## Mean nearest-neighbour distance and surface energy of films that contain molybdenum

This table gathers 18 films that contain molybdenum and gives the mean nearest-neighbour distance and surface energy of each, as PET-OMAD-S predicts them in UPET 0.3.1.

| crystal | crystal structure | film | mean nearest-neighbour distance (Å) | surface energy (J/m²) |
|---|---|---|---|---|
| W3Mo(010) | P2_1/m | 8.9 Å | 2.6544 | 3.4 |
| WMo2(001) | Cmcm | 6.7 Å | 2.6599 | 3.2 |
| TaW2Mo(010) | Cmm2 | 6.8 Å | 2.7005 | 3.2 |
| TaWMo(010) | Amm2 | 9.0 Å | 2.6875 | 3.1 |
| Ta5W4Mo(110) | P4/mmm | 9.1 Å | 2.7171 | 3.1 |
| VMo3(010) | Cmmm | 6.6 Å | 2.6098 | 3.0 |
| HfMoSi(100) | Pnma | 13.8 Å | 2.5548 | 3.0 |
| TaMo(010) | Cmmm | 6.9 Å | 2.7061 | 2.8 |
| TiTaMo2(010) | Imm2 | 6.7 Å | 2.6149 | 2.7 |
| TiMoN2(11-20) | P6_3/mmc | 4.3 Å | 2.0012 | 2.5 |
| TiMoC(100) | I-4m2 | 4.3 Å | 2.0457 | 2.2 |
| RuMoN2(11-20) | P6_3/mmc | 5.8 Å | 2.0225 | 2.0 |
| WMoSi2Ge2(010) | Amm2 | 7.0 Å | 2.5698 | 1.9 |
| TiAl6Mo(010) | C2/m | 3.8 Å | 2.5877 | 1.9 |
| ZrMoN2(11-20) | P-6m2 | 6.0 Å | 2.0814 | 1.8 |
| LiMoC2(11-20) | R-3m | 4.6 Å | 2.0253 | 1.8 |
| MoAs2(100) | C2/m | 15.8 Å | 2.5338 | 1.3 |
| NaMoO2(11-20) | R-3m | 8.5 Å | 2.1027 | 1.0 |

Ta5W4Mo(110) has the largest mean nearest-neighbour distance in the table, 2.7171 Å, while TiMoN2(11-20) has the smallest, 2.0012 Å. Crystals with a larger mean nearest-neighbour distance mostly have a higher surface energy as well. Compare MoAs2(100) with TiMoN2(11-20). The mean nearest-neighbour distance is larger for MoAs2(100), 2.5338 Å against 2.0012 Å, and still the surface energy of MoAs2(100) is lower: 1.3 J/m² against 2.5 J/m². HfMoSi(100) and MoAs2(100) have nearly the same mean nearest-neighbour distance, 2.5548 Å and 2.5338 Å, but clearly different surface energies, 3.0 J/m² and 1.3 J/m².